The table gives distance to the site's neighbours and change in volume per atom for 13 point defects in crystals that contain tellurium, calculated with LDA in VASP.

| crystal | crystal structure | defect | mean distance to neighbours (Å) | change in volume (%) |
|---|---|---|---|---|
| Hg4TeSe2S | Amm2 | 25% Cu | 2.4136 | -9.31 |
| MnTe2 | Pa-3 | As-doped, cell of 24 atoms | 2.4788 | -0.99 |
| ZnCd3Te2Se2 | Cmm2 | 12.5% As | 2.5106 | -0.34 |
| ZnTe | zinc blende | Sb-doped, cell of 32 atoms | 2.5382 | -0.27 |
| Zr6NiTe2 | P-62m | 5.56% Hf | 2.5405 | -0.20 |
| Cd3Te2Se | P31m | 25% As | 2.5528 | -4.05 |
| Cd2TeSe | P-4m2 | 25% Sb | 2.7190 | -0.49 |
| Zn3CdHg2Te6 | P3m1 | Ga-doped, cell of 36 atoms | 2.7317 | 1.01 |
| GaInTeSe | R3m | 14.3% I, −1.5% biaxial strain in the (0001) plane | 2.7961 | -0.05 |
| Al2CdTe4 | I-4 | Hg-doped, cell of 35 atoms | 2.7986 | -0.02 |
| Y2Ni2SiTe | R3m | La-doped, cell of 24 atoms | 2.9313 | 1.71 |
| ZnCdTe2 | P-4m2 | Bi-doped, cell of 32 atoms | 3.0209 | 3.11 |
| MgCdTe2 | P4/mmm | Bi-doped, cell of 32 atoms | 3.0336 | 1.67 |

Crystals with a larger change in volume per atom mostly have a larger distance to the site's neighbours as well. The tendency fails for ZnCd3Te2Se2 with 12.5% As and Cd3Te2Se with 25% As: change in volume per atom -0.34 % against -4.05 %, distance to the site's neighbours 2.5106 Å against 2.5528 Å. The crystal with the larger change in volume per atom, ZnCd3Te2Se2 with 12.5% As, has the smaller distance to the site's neighbours. Bi-doped MgCdTe2 has the largest distance to the site's neighbours in the table, 3.0336 Å. The smallest belongs to Hg4TeSe2S with 25% Cu, with 2.4136 Å.